## Table of longitudinal speed of sound and bulk modulus for crystals that contain gallium

Here is what I got for 10 crystals that contain gallium. The table lists their longitudinal speed of sound and bulk modulus, all calculated with PBEsol in the unnamed code.

```
crystal      structure  longitudinal speed of sound (km/s)  bulk modulus (GPa)
ZnAlGaSiAs4        I-4                                 5.3               72.87
Ga4AsP3           Amm2                                 5.8               80.89
AlGaIn2Se6       P-6m2                                 4.1               64.78
MnGa2O4         spinel                                 6.8              180.01
Al3GaO6            R-3                                 8.9              192.50
GaRu3Ge2        P6/mmm                                 5.4              184.53
GaAlAs2          P-4m2                                 5.3               70.77
LaScAlGaO6          R3                                 7.2              178.94
LiGaTe2          I-42d                                 3.1               29.47
Ga2In3As5         Imm2                                 4.3               60.15
```

I see a tendency for a higher bulk modulus to come with a higher longitudinal speed of sound, with a few entries that don't follow it. One case that doesn't fit is GaRu3Ge2 compared with LaScAlGaO6. The bulk modulus of GaRu3Ge2 is 184.53 GPa and that of LaScAlGaO6 is 178.94 GPa, but the longitudinal speed of sound of GaRu3Ge2 (5.4 km/s) is lower than the 7.2 km/s of LaScAlGaO6. The longitudinal speed of sound ranges from 3.1 km/s for LiGaTe2 up to 8.9 km/s for Al3GaO6. The 3 crystals that contain oxygen have a mean longitudinal speed of sound of 7.6 km/s, the others one of 4.8 km/s.